Calculations with r2SCAN, carried out in the unnamed code, give the Debye temperature, bulk modulus, shear modulus and volume per atom of the 12 crystals that contain tantalum listed below.

\begin{tabular}{lrrrr}
\hline
crystal & elastic Debye temperature (K) & bulk modulus (GPa) & shear modulus (GPa) & volume per atom (Å³) \\
\hline
TiTaAlW (F-43m) & 311.4 & 188 & 62 & 16.23 \\
HfTa3Al2C2 (P3m1) & 458.3 & 192 & 131 & 14.74 \\
Ta4NbMo (C2/m) & 276.9 & 207 & 66 & 17.62 \\
Ta4NiPt (I422) & 332.6 & 241 & 106 & 16.54 \\
Ta8NiPt3 (P422) & 327.6 & 245 & 109 & 17.06 \\
TaCo2Rh (P4/mmm) & 486.1 & 274 & 154 & 12.66 \\
TaW3 (P4\_2/mmc) & 320.6 & 285 & 110 & 16.59 \\
TaVN (P4/nmm) & 537.1 & 297 & 158 & 11.53 \\
Ta3VC4 (Cmmm) & 639.5 & 324 & 229 & 10.64 \\
TaMoC2 (P-6m2) & 607.8 & 332 & 190 & 10.89 \\
TaNbN2 (Pc) & 700.6 & 345 & 257 & 10.82 \\
Ta5Nb3N8 (Amm2) & 635.4 & 349 & 227 & 10.62 \\
\hline
\end{tabular}

Where the bulk modulus is higher, the shear modulus is mostly higher too. An exception to the tendency is found in Ta4NiPt and HfTa3Al2C2, where the bulk modulus is higher for Ta4NiPt (241 GPa versus 192 GPa) while the shear modulus of Ta4NiPt is lower (106 GPa versus 131 GPa). The 3 crystals that contain nitrogen have a mean bulk modulus of 330 GPa, the others one of 254 GPa. Ta5Nb3N8 has the highest bulk modulus in the table, 349 GPa, and TiTaAlW the lowest bulk modulus, 188 GPa.